# How films that contain technetium compare in work function and density of states near the Fermi level

Here we compare 6 films that contain technetium by their work function and density of states near the Fermi level. Every value comes from a PBE calculation in Quantum ESPRESSO 7.5.

| crystal | crystal structure | film | work function (eV) | DOS within 0.2 eV of the Fermi level (states/eV per atom) |
|---|---|---|---|---|
| ReTc(0001) | – | 9 Å, Re at the surface | 5.1 | 0.8 |
| TaNbTc2(110) | Heusler | 9.0 Å | 4.6 | 0.8 |
| TiTaNb2Tc4(110) | – | 9 Å, Ti at the surface | 4.4 | 0.9 |
| ZrTaNb2Tc4(110) | – | 9 Å, Zr at the surface | 4.3 | 0.9 |
| TcW(0001) | – | 9 Å, W at the surface | 5.2 | 1.2 |
| FeTc(0001) | – | 9 Å, Fe at the surface | 4.5 | 1.8 |

This set of crystals reveals no clear connection between the density of states near the Fermi level and the work function. The mean density of states near the Fermi level reaches 0.9 states/eV per atom in the 3 crystals that contain niobium and 1.3 states/eV per atom in the remaining crystals.